## Band gap and lattice parameter a of crystals with the cubic perovskite structure that contain fluorine

For 12 crystals with the cubic perovskite structure that contain fluorine, the table reports the band gap and lattice parameter a, computed at the PBE level in GPAW.

| crystal | band gap (eV) | a (Å) |
|---|---|---|
| KMgF3 | 6.968 | 4.051 |
| CsCaF3 | 6.909 | 4.582 |
| MgAgF3 | 2.063 | 3.986 |
| MnTlF3 | 1.944 | 4.302 |
| KSnF3 | 1.711 | 4.702 |
| RbSnF3 | 1.706 | 4.732 |
| CsSnF3 | 1.685 | 4.794 |
| TlNiF3 | 1.274 | 4.140 |
| RbNbF3 | 0.000 | 4.356 |
| RbCuF3 | 0.000 | 4.137 |
| CsNaF3 | 0.000 | 4.576 |
| RbFeF3 | 0.000 | 4.211 |

- Of the crystals listed, CsSnF3 has the largest lattice parameter a (4.794 Å) and MgAgF3 the smallest (3.986 Å).
- The lattice parameter a does not follow the band gap in any evident way within this set.
- The mean lattice parameter a is 4.743 Å for the 3 crystals that contain tin and 4.260 Å for the rest of the table.
- Moving down the group gives a lattice parameter a that increases without exception: KSnF3 4.702 Å, RbSnF3 4.732 Å, CsSnF3 4.794 Å.